Worked example with crystals with the rock-salt structure that contain sulfur and their density, formation energy and lattice parameter a

In this example we computed the density, formation energy and lattice parameter a of 9 crystals with the rock-salt structure that contain sulfur. Every calculation used PET-OMat-S and was run in UPET.

```
crystal,density (g/cm³),formation energy (eV/atom),a (Å)
LuS,8.843,-1.87,5.38
CuS,5.504,-0.08,4.87
ZnS,4.852,-0.50,5.11
YS,4.760,-2.02,5.53
GeS,4.325,-0.21,5.44
BaS,4.178,-2.09,6.46
SrS,3.568,-2.16,6.06
MgS,2.623,-1.43,5.23
CaS,2.565,-2.16,5.72
```

Looking down the lattice parameter a column, we found the largest value for BaS (6.46 Å) and the smallest for CuS (4.87 Å). The lattice parameter a and the formation energy tended to move in opposite directions. Crystals whose lattice parameter a was larger mostly had a formation energy that was lower. The trend did not hold for every pair. GeS had the larger lattice parameter a (5.44 Å against 5.23 Å), yet its formation energy (-0.21 eV/atom) was higher than that of MgS (-1.43 eV/atom). We compared LuS and GeS, which had nearly the same lattice parameter a: 5.38 Å and 5.44 Å. Their formation energy came out clearly different, at -1.87 eV/atom and -0.21 eV/atom. We then looked at a series in which one element moved down its group while the rest stayed the same: MgS 5.23 Å, CaS 5.72 Å, SrS 6.06 Å, BaS 6.46 Å. Here the lattice parameter a rose each time.